Given: the longitudinal speed of sound, lattice parameter a and bulk modulus of 7 crystals of space group Fm-3m, as calculated with rigid-ion Morse in LAMMPS.

```
crystal	longitudinal speed of sound (km/s)	a (Å)	bulk modulus (GPa)
BaSrTi2O6	7.197	7.9291	165.3
SrMgTi2O6	8.360	7.7427	170.5
Sr6ZrO8	5.176	10.2054	70.9
SrCaSn2O6	6.973	8.0841	157.1
Sr6GeO8	5.399	10.0614	77.4
BaCaZr2O6	7.793	8.3241	182.7
Sr2ZrTiO6	7.550	8.0714	173.1
```

At 8.360 km/s, the longitudinal speed of sound of SrMgTi2O6 is the highest. At 5.176 km/s, that of Sr6ZrO8 is the lowest. Where the bulk modulus is higher, the longitudinal speed of sound tends to be higher as well. Compare BaCaZr2O6 and SrMgTi2O6: BaCaZr2O6 has the higher bulk modulus (182.7 GPa, 170.5 GPa), but the lower longitudinal speed of sound (7.793 km/s, 8.360 km/s). The 3 crystals that contain titanium have a mean longitudinal speed of sound of 7.702 km/s, the others one of 6.335 km/s.